**Debye temperature, density and refractive index for a set of crystals that contain caesium**

The Debye temperature, density and refractive index of 15 crystals that contain caesium were calculated with VASP 6.6.1 at the PBEsol level and are collected in the table.

```
crystal      structure  elastic Debye temperature (K)  density (g/cm³)  long-wavelength refractive index
CsLi3F4          Pm-3m                         322.24             2.88                             1.483
Cs2NaYCl6        Fm-3m                         199.48             3.24                             1.688
Cs3NaF4          Pm-3m                         194.25             4.25                             1.519
Cs3KF4           Pm-3m                         189.69             4.27                             1.524
Cs3RbF4          Pm-3m                         180.14             4.56                             1.533
Cs3KCl4          Pm-3m                         149.10             3.08                             1.570
Cs2BrCl        Heusler                         145.56             4.38                             1.752
CsTlP2S6          Imm2                         137.21             3.66                             2.241
Cs4SeS4          P-43m                         134.90             3.71                             2.098
CsTiTlCl6         P3m1                         128.05             3.97                             1.987
Cs2SnBr3Cl3       Fmm2                         127.13             4.07                             1.811
Cs3LiBr4         Pm-3m                         126.30             3.53                             1.651
Cs2IBr         Heusler                         116.25             4.62                             1.821
Cs2TeI6          Fm-3m                         104.41             4.90                             2.438
Cs2HgTe2          Pbam                          88.60             5.11                             2.191
```

Crystals with a higher Debye temperature tend to have a lower refractive index. One exception is CsTlP2S6, whose Debye temperature of 137.21 K is higher than the 126.30 K of Cs3LiBr4, whilst its refractive index, 2.241, is higher than 1.651. The 4 crystals that contain fluorine have a mean Debye temperature of 221.58 K, against 132.45 K for the rest.